Density and formation energy for a set of crystals that contain indium

The density and formation energy of 15 crystals that contain indium are listed below. They were computed with UPET, using PET-OMAD-S.

| crystal | density (g/cm³) | formation energy (eV/atom) |
|---|---|---|
| Ca4In4SbAs3 (R3m) | 4.85 | −0.6202 |
| AlIn4As3P2 (Cm) | 4.96 | −0.2467 |
| Al2In3BN6 (P3m1) | 5.59 | −0.3706 |
| In8Sb4As3P (P3m1) | 5.57 | −0.1045 |
| Ga2In3As2P3 (Imm2) | 4.98 | −0.2436 |
| InBi3N4 (I4/mmm) | 10.68 | 0.5942 |
| LiZn2InSe4 (I-42m) | 4.94 | −0.7496 |
| In2Tl (P6/mmm) | 8.95 | 0.0157 |
| NaInSe2 (I4/mcm) | 4.99 | −0.7735 |
| Sc8AlInN10 (R-3m) | 4.84 | −1.7684 |
| Sc2GaInN4 (Fmmm) | 6.15 | −0.9860 |
| InAlSb2 (P-4m2) | 5.04 | −0.0891 |
| InAgSe2 (I-42d) | 5.79 | −0.3654 |
| In3Ag3AuSb (Pmm2) | 9.76 | −0.0114 |
| Ca2InN (Cmcm) | 4.05 | −0.7794 |

In most cases, a higher density goes with a higher formation energy. Compare Sc2GaInN4 with AlIn4As3P2. The density is higher for Sc2GaInN4 (6.15 g/cm³) than for AlIn4As3P2 (4.96 g/cm³). Still, the formation energy of Sc2GaInN4 is lower, at −0.9860 eV/atom against −0.2467 eV/atom.